The table lists lattice parameter c and density for 8 crystals of space group P4/mmm that contain selenium. All values were calculated with vdW-DF-cx in SIESTA.

| crystal | c (Å) | density (g/cm³) |
|---|---|---|
| SnPbTeSe | 6.2671 | 7.13 |
| Sn2TeSe | 6.2216 | 6.12 |
| HgSnTeSe | 6.1485 | 8.04 |
| RbSr3AsSe2 | 6.1063 | 3.84 |
| CdSnTeSe | 6.1036 | 6.68 |
| MgSnTeSe | 6.1016 | 5.33 |
| GeSnTeSe | 6.0812 | 6.03 |
| TiPbSeO2 | 5.1249 | 7.42 |

Sorting by density gives no clear order in the lattice parameter c. The density is highest for HgSnTeSe (8.04 g/cm³) and lowest for RbSr3AsSe2 (3.84 g/cm³).